### Crystals that contain iron: maximum atomic spin moment, density and volume per atom

The calculations used PBE in VASP and cover 10 crystals that contain iron. For each, the table gives the maximum atomic spin moment, density and volume per atom.

```
crystal	structure	max. spin moment of an atom (μB)	density (g/cm³)	volume per atom (Å³)
Fe3S4	Fd-3m	1.9	4.615	15.2
Y4MgScFe2	R-3m	2.3	4.707	23.7
Sr2FeRuO6	Fm-3m	3.4	5.793	12.3
LiFe6Ge3Sn	R3m	2.1	7.459	13.7
Sc4FeCo3Rh4	P2/m	2.4	7.501	15.2
Fe3Co2Ni	P4/mmm	2.8	8.276	11.5
Fe2Co3Cu3	P-4m2	2.7	8.630	11.5
FeCoNi2	P4mm	2.6	8.677	11.1
HfFeGe	P-62m	1.0	11.059	15.4
FeAu3	C2/m	3.0	16.075	16.7
```

For these crystals, knowing the density says little about the maximum atomic spin moment. The density is highest for FeAu3 and lowest for Fe3S4.

Not all crystals considered here are necessarily possible to make. Some exist only on paper, and calculations of this kind do not decide the question.